Films that contain silicon and their calculated surface energy relative to the bulk and H2 and band gap

The table below lists the surface energy relative to the bulk and H2 and band gap of 7 films that contain silicon, all calculated with PBE in VASP.

| crystal | crystal structure | film | surface energy against bulk and H2 (J/m²) | band gap (eV) |
|---|---|---|---|---|
| Si4GeSn(11-20) | P3m1 | 6.1 Å, H-capped | 0.13 | 1.46 |
| Si3Ge(11-20) | R3m | 5.9 Å, H-capped | 0.17 | 1.50 |
| SiGe(11-20) | P-3m1 | 9.9 Å, H-capped | 0.21 | 1.12 |
| Si3GeSn2(100) | Imm2 | 4.2 Å, H-capped | 0.23 | 1.29 |
| Si3Ge2(100) | C2/m | 17.1 Å, H-capped | 0.29 | 0.84 |
| SiGe3Sn2(010) | Cm | 8.5 Å, H-capped | 0.33 | 0.94 |
| SiGe2Sn(001) | C2/m | 21.3 Å, H-capped | 0.49 | 0.21 |

The band gap ranges from 0.21 eV for SiGe2Sn(001) up to 1.50 eV for Si3Ge(11-20). There is a general tendency for the surface energy relative to the bulk and H2 to be lower in crystals whose band gap is larger. The tendency does not hold for every pair. Si3Ge(11-20) has the larger band gap (1.50 eV against 1.46 eV for Si4GeSn(11-20)), yet its surface energy relative to the bulk and H2 of 0.17 J/m² is higher than that of Si4GeSn(11-20), at 0.13 J/m².